Calculated minimum direct gap, ionisation energy and electron affinity of films that contain cadmium

The table that follows reports the minimum direct gap, ionisation energy and electron affinity of 18 films that contain cadmium, each calculated with PBE+D3(BJ) in GPAW. Before these calculations, the structures had been relaxed with PBEsol.

```
crystal           crystal structure                     film  minimum direct gap (eV)  ionisation energy (eV)  electron affinity (eV)
BeCdSeS(11-20)                  R3m                    3.9 Å                     3.00                    6.20                   3.200
MgZn2CdS4(11-20)               P3m1                    5.9 Å                     2.60                    6.13                   3.536
MgCdTe2(110)                  I-42d                    9.1 Å                     2.03                    5.59                   3.552
ZnCdTeSe(11-20)                P3m1                    8.5 Å                     1.62                    5.44                   3.817
MgCdTeS(11-20)                 P3m1                    8.6 Å                     1.95                    5.83                   3.880
CdTe(11-20)                wurtzite                   13.8 Å                     1.42                    5.31                   3.891
CdSnBiSb(11-20)                 R3m                    4.7 Å                     0.69                    4.52                   3.898
Mg4CdO5(10-10)                    –  14 Å, Cd at the surface                     1.53                    5.43                   3.901
CdZnS2(11-20)                  P3m1                    7.9 Å                     2.20                    6.12                   3.919
Cd2SeS(11-20)                  P3m1                    6.3 Å                     1.96                    5.95                   3.983
Zn2CdSe2S(11-20)               P3m1                   10.1 Å                     1.74                    5.74                   3.999
ZnCdSeS(11-20)                  R3m                   10.0 Å                     1.66                    5.70                   4.035
Cd2Hg3Te4Se(100)               Imm2                    9.1 Å                     0.93                    5.09                   4.160
Cd4TeSe3(10-10)                   –  15 Å, Te at the surface                     0.69                    5.03                   4.345
Cd2AsBr(11-20)                 P3m1                    8.3 Å                     0.51                    4.85                   4.463
CdSe(10-10)                       –  15 Å, Se at the surface                     1.11                    5.67                   4.563
Cd4Se3S(10-10)                    –   15 Å, S at the surface                     1.18                    5.85                   4.668
Na2CdSnS4(001)                I-42m                    6.6 Å                     0.69                    6.45                   5.755
```

The minimum direct gap ranges from 0.51 eV for Cd2AsBr(11-20) up to 3.00 eV for BeCdSeS(11-20). There is a broad tendency for the electron affinity to be smaller in crystals whose minimum direct gap is larger. Compare CdZnS2(11-20) with ZnCdTeSe(11-20). The minimum direct gap is larger for CdZnS2(11-20) (2.20 eV against 1.62 eV), but the electron affinity of CdZnS2(11-20) is larger (3.919 eV against 3.817 eV).